Crystals with the rock-salt structure: longitudinal speed of sound, elastic constant C12 and volume per atom

The following table gathers calculated longitudinal speed of sound, elastic constant C12 and volume per atom for 6 crystals with the rock-salt structure. The calculations were performed in UPET 0.3.1 at the PET-OMAD-S level.

```
crystal  longitudinal speed of sound (km/s)  C12 (GPa)  volume per atom (Å³)
NbN                                     8.2     181.48                  10.5
CuSe                                    4.4      66.49                  16.0
PbO                                     3.6      46.53                  17.4
HfAs                                    4.3      40.45                  19.2
MgS                                     7.3      34.62                  17.4
AgI                                     2.9      29.22                  26.8
```

The elastic constant C12 and the volume per atom broadly move in opposite directions: where the one is higher, the other is usually smaller. Compare HfAs with MgS: the elastic constant C12 is higher for HfAs (40.45 GPa, against 34.62 GPa), whereas the volume per atom is larger (19.2 Å³, against 17.4 Å³).